# Data set of density of states near the Fermi level and basal-plane product of resistivity and mean free path for crystals of two elements

Here you will find calculated values of the density of states near the Fermi level and basal-plane product of resistivity and mean free path for 8 crystals of two elements. The calculations were done with PBEsol in FLEUR MaX-R8.1. All crystal structures in this set come from an earlier relaxation with PBE.

| crystal | DOS within 0.2 eV of the Fermi level (states/eV per atom) | basal-plane product of resistivity and mean free path (×10⁻¹⁶ Ω m²) |
|---|---|---|
| NbRh (P4/mmm) | 0.843 | 5.88 |
| HfH2 (I4/mmm) | 0.181 | 19.59 |
| ZrH2 (I4/mmm) | 0.217 | 20.32 |
| LiIr (WC type) | 0.649 | 5.36 |
| NbP (WC type) | 0.268 | 50.92 |
| AlCu (WC type) | 0.245 | 12.68 |
| AlAg (WC type) | 0.256 | 12.19 |
| IrRu (WC type) | 0.958 | 5.19 |

The largest basal-plane product of resistivity and mean free path in the table belongs to NbP, at 50.92 ×10⁻¹⁶ Ω m². The smallest belongs to IrRu, at 5.19 ×10⁻¹⁶ Ω m². Looking at the density of states near the Fermi level and the basal-plane product of resistivity and mean free path side by side, one tends to fall as the other rises. Not every pair follows the trend. NbP, whose density of states near the Fermi level is higher than that of HfH2 (0.268 states/eV per atom versus 0.181 states/eV per atom), has a basal-plane product of resistivity and mean free path of 50.92 ×10⁻¹⁶ Ω m², which is larger than the 19.59 ×10⁻¹⁶ Ω m² found for HfH2.